## Band gaps for crystals of space group P3m1

Below you will find 7 crystals of space group P3m1. Their band gaps were computed with LDA in GPAW 26.7.0 with local orbitals. The crystal structures had been relaxed with r2SCAN+D3(BJ) before these calculations. The mean atomic mass column is not computed by the method. It is fixed by the formula of each crystal. Measured band gaps are usually larger than those calculated with LDA.

| crystal | band gap (eV) | mean atomic mass (u) |
|---|---|---|
| W4Se7S | 0.80 | 110.02 |
| PtSeS | 0.00 | 102.04 |
| W2SeS3 | 0.89 | 90.47 |
| Ga3In5Se8 | 0.20 | 88.44 |
| TiWSe2S2 | 0.00 | 75.63 |
| ScAlSe3 | 1.04 | 61.77 |
| NbSnS4 | 0.00 | 56.64 |

Sorting by band gap does not bring any clear order into mean atomic mass for this set.